Minimum direct gap, ionisation energy and electron affinity of films with (010) faces from calculation

In a series of VASP 6.6.1 calculations with MS2, the minimum direct gap, ionisation energy and electron affinity were determined for 8 films with (010) faces, and the table summarizes the outcome. All calculations start from crystal structures that had been relaxed beforehand with PBEsol.

```
crystal          crystal structure                     film  minimum direct gap (eV)  ionisation energy (eV)  electron affinity (eV)
KCSN(010)                        –   13 Å, S at the surface                    4.688                    6.10                     1.5
K4TeC4S3N4(010)                  –  13 Å, Te at the surface                    4.059                    5.73                     1.7
NaHO(010)                   P2_1/m                   10.1 Å                    3.060                    4.22                     1.3
B4PN3(010)                      Cm                    6.8 Å                    2.969                    5.76                     3.3
SiGeO4(010)                   Cmmm                   15.3 Å                    2.647                    7.89                     5.3
MgZn2SnO4(010)                   –  11 Å, Sn at the surface                    2.385                    5.57                     3.5
GePbSeS(010)                Pmn2_1                   11.5 Å                    0.931                    3.56                     2.8
Sb4Te5Se(010)                 C2/m                    8.5 Å                    0.789                    4.86                     4.2
```

At the upper end of the electron affinity values stands SiGeO4(010) with 5.3 eV, and at the lower end stands NaHO(010) with 1.3 eV. A general tendency emerges from the data, in that a smaller minimum direct gap is usually found in crystals with a larger electron affinity. One pair that departs from this trend is SiGeO4(010) and GePbSeS(010). Although the electron affinity of SiGeO4(010) is larger (5.3 eV compared with 2.8 eV), its minimum direct gap of 2.647 eV is larger than the 0.931 eV found for GePbSeS(010). The mean electron affinity amounts to 2.0 eV among the 3 crystals that contain sulfur and to 3.5 eV among the remaining ones.